The values below are calculated, not measured. They give the density of states near the Fermi level, surface energy, mean nearest-neighbour distance and work function of 6 films with (11-20) faces, from r2SCAN runs in GPAW.

```
crystal       crystal structure    film  DOS within 0.2 eV of the Fermi level (states/eV per atom)  surface energy (J/m²)  mean nearest-neighbour distance (Å)  work function (eV)
BaSi2(11-20)          CdI2 type  10.1 Å                                                       0.28                    0.5                                2.743               2.982
Ge5C(11-20)                P3m1   5.7 Å                                                       0.32                    0.6                                2.201               4.770
AlB2(11-20)              P6/mmm   6.0 Å                                                       0.22                    2.2                                1.901               4.908
NbP(11-20)              WC type   9.9 Å                                                       0.51                    2.5                                2.499               4.026
MoP(11-20)              WC type   8.0 Å                                                       0.90                    2.6                                2.412               4.540
TaNbC(11-20)               P3m1   4.7 Å                                                       0.79                    3.4                                2.095               3.464
```

Crystals with a larger mean nearest-neighbour distance mostly have a smaller work function. There are exceptions. Among the departures from this tendency is MoP(11-20). Its mean nearest-neighbour distance of 2.412 Å exceeds the 2.095 Å of TaNbC(11-20), whereas its work function (4.540 eV) is larger than the 3.464 eV found for TaNbC(11-20). The work function is largest for AlB2(11-20) (4.908 eV) and smallest for BaSi2(11-20) (2.982 eV).